For 10 crystals that contain nickel, the volume per atom and density were calculated with PET-OMAD-S, using UPET 0.3.1. The results are given in the table below. Unlike the other columns, the mean atomic mass comes from the formula alone, not from the calculations.

| crystal | structure | mean atomic mass (u) | volume per atom (Å³) | density (g/cm³) |
|---|---|---|---|---|
| La7Ni3 | P6_3mc | 114.84 | 26.37 | 7.23 |
| In2NiAg | P3m1 | 99.05 | 18.54 | 8.87 |
| Ni4CuAgSn2 | P4/mmm | 80.45 | 13.44 | 9.94 |
| NiPtSi2 | Pmn2_1 | 77.49 | 13.43 | 9.58 |
| NiCuRu | Fmm2 | 74.44 | 12.03 | 10.27 |
| ZrNiCu | P-62m | 71.15 | 14.46 | 8.17 |
| Zn2Al3Ni5 | P4/mmm | 50.52 | 11.63 | 7.21 |
| NiSi | Pmmn | 43.39 | 11.31 | 6.37 |
| CoNi3Si8 | P4/mmm | 38.31 | 12.84 | 4.95 |
| LiNiO2 | I4_1/amd | 24.41 | 7.98 | 5.08 |

Of the crystals in the table, NiCuRu has the highest density, at 10.27 g/cm³, and CoNi3Si8 has the lowest, at 4.95 g/cm³. In most cases, a higher mean atomic mass goes together with a higher density. Comparing La7Ni3 with NiCuRu shows an exception. The mean atomic mass of La7Ni3 is higher (114.84 u against 74.44 u), while its density is lower (7.23 g/cm³ against 10.27 g/cm³). La7Ni3 has heavier atoms than NiCuRu, which on its own would raise its density. Its atoms, however, take up more room: 26.37 Å³ per atom for La7Ni3 against 12.03 Å³ for NiCuRu. Because density is the ratio of mass to volume per atom, the volume difference decides the comparison. Taking the 3 crystals that contain copper as one group, their mean density is 9.46 g/cm³. The remaining crystals have a mean of 7.04 g/cm³.